### Table of band gap and volume per atom for crystals of space group P1

The table lists band gap and volume per atom for 11 crystals of space group P1, calculated with PBEsol in VASP. Mean atomic masses come from the chemical formulas, not from the calculations.

\begin{tabular}{lrrr}
\hline
crystal & band gap (eV) & volume per atom (Å³) & mean atomic mass (u) \\
\hline
ZrVTe3S5 & 0.0 & 22.06 & 68.53 \\
AlGa10InSb8As4 & 0.0 & 27.03 & 88.03 \\
Cd2GeSnP4 & 0.0 & 23.73 & 67.51 \\
AlIn4SbAs3P & 0.2 & 27.52 & 86.38 \\
LiZnPTeSe3 & 1.1 & 25.66 & 66.83 \\
Cs3P2Br4Cl5 & 1.7 & 30.48 & 68.40 \\
K2Li8NbVO10 & 2.2 & 10.59 & 19.89 \\
K2H4BrCl5O2 & 2.5 & 24.51 & 26.53 \\
MgZn3Si2Ge2N8 & 2.8 & 10.89 & 33.37 \\
ScTa2AlO8 & 3.1 & 10.37 & 46.82 \\
Zr7HfO16 & 3.6 & 11.62 & 44.71 \\
\hline
\end{tabular}

Of all entries, Cs3P2Br4Cl5 reaches the largest volume per atom, 30.48 Å³, while ScTa2AlO8 has the smallest volume per atom, 10.37 Å³. Sorting by mean atomic mass roughly sorts by volume per atom as well, with larger volumes per atom mostly among crystals of higher mean atomic mass. Not every pair fits. Although the mean atomic mass of ZrVTe3S5 is higher than that of LiZnPTeSe3 (68.53 u, 66.83 u), its volume per atom, 22.06 Å³, is smaller than the 25.66 Å³ of LiZnPTeSe3. Crystals that contain phosphorus (4 in the table) average 26.85 Å³ in volume per atom, while the others average 16.72 Å³.